Crystals with the rock-salt structure that contain antimony: volume per atom, density of states near the Fermi level and density

For 11 crystals with the rock-salt structure that contain antimony, the volume per atom, density of states near the Fermi level and density were calculated with r2SCAN, using VASP. The results are collected in the table that follows. The mean atomic mass is included for reference. It depends only on the formula and not on any calculation.

```
crystal,volume per atom (Å³),DOS within 0.2 eV of the Fermi level (states/eV per atom),density (g/cm³),mean atomic mass (u)
LaSb,35.29,0.07,6.132,130.34
YSb,29.96,0.11,5.838,105.33
HoSb,29.79,0.48,7.991,143.34
CdSb,26.73,0.54,7.272,117.09
AlSb,23.53,0.54,5.249,74.37
GaSb,23.66,0.55,6.719,95.74
InSb,28.19,0.61,6.969,118.29
NiSb,17.79,0.62,8.420,90.23
ZrSb,24.98,0.64,7.080,106.49
TiSb,21.83,1.04,6.452,84.81
ErSb,29.83,3.62,8.043,144.51
```

The largest volume per atom in the table belongs to LaSb (35.29 Å³), the smallest to NiSb (17.79 Å³). Crystals with a larger volume per atom tend, on the whole, to have a higher mean atomic mass as well. The tendency does not hold everywhere. For YSb, the volume per atom is 29.96 Å³, above the 28.19 Å³ of InSb, but the mean atomic mass of YSb, 105.33 u, is lower than that of InSb, 118.29 u.